**Table of basal-plane lattice thermal conductivity at 300 K, birefringence and static permittivity, crystals of space group R-3m that contain nitrogen**

For 8 crystals of space group R-3m that contain nitrogen, the basal-plane lattice thermal conductivity at 300 K, birefringence and static permittivity were calculated with PBEsol in VASP. The values are given below. These results do not establish that every crystal listed can be made. Some have been described only on paper.

| crystal | basal-plane lattice thermal conductivity at 300 K (W/(m K)) | birefringence, extraordinary less ordinary index | static relative permittivity |
|---|---|---|---|
| SiGe5N8 | 48 | -0.0199 | 14.8 |
| MgSiN2 | 44 | -0.0763 | 15.3 |
| MgGeN2 | 20 | -0.2074 | 21.9 |
| MgSnN2 | 18 | -0.2003 | 22.0 |
| ZnSiN2 | 16 | 0.1602 | 42.1 |
| ScAl2GaN4 | 13 | -0.0498 | 32.9 |
| ScAl2InN4 | 13 | 0.0263 | 28.9 |
| Sc2AlInN4 | 11 | -0.0378 | 36.5 |

Where the static permittivity is higher, the basal-plane lattice thermal conductivity at 300 K is mostly lower. Against the tendency, the basal-plane lattice thermal conductivity at 300 K of ZnSiN2 is higher than that of ScAl2GaN4 (16 W/(m K) against 13 W/(m K)), although ZnSiN2 has the higher static permittivity (42.1 against 32.9). MgSiN2 44 W/(m K), MgGeN2 20 W/(m K), MgSnN2 18 W/(m K): one element moves down its group of the periodic table, and the basal-plane lattice thermal conductivity at 300 K decreases each time. Mean basal-plane lattice thermal conductivity at 300 K: 36 W/(m K) for the 3 crystals that contain silicon, 15 W/(m K) for all others.